# Calculated effective electron masses of crystals that contain calcium

Calculations with PBE in FLEUR MaX-R8.1 give the effective electron masses of the 11 crystals that contain calcium shown in the table. The column for mean atomic mass reflects the formula alone, not the calculations.

```
crystal     structure  mean atomic mass (u)  electron mass (mₑ)
CaMgH4         P2_1/m                  11.4                0.78
CaSc2SnO6         R-3                  34.5                0.66
BaCaTi2O6      P4/mmm                  36.9                0.60
RbKCa2F6        Fm-3m                  31.9                0.54
SrCaSnPbO6         Cm                  55.0                0.41
Ca2InAgO4      P4/mmm                  45.9                0.34
Ca2SbF           R-3m                  55.2                0.32
CaMg2Sb2        P-3m1                  66.4                0.30
CaCdAsI          Pmm2                  88.6                0.23
CaZnCdS3         P3m1                  52.3                0.19
CaPbTe2        P4/mmm                 125.6                0.14
```

CaPbTe2 has the smallest effective electron mass (0.14 mₑ), and CaMgH4 the largest (0.78 mₑ). In most cases the effective electron mass is smaller where the mean atomic mass is higher. Although the mean atomic mass of Ca2SbF is higher than that of CaZnCdS3 (55.2 u against 52.3 u), its effective electron mass is larger (0.32 mₑ against 0.19 mₑ).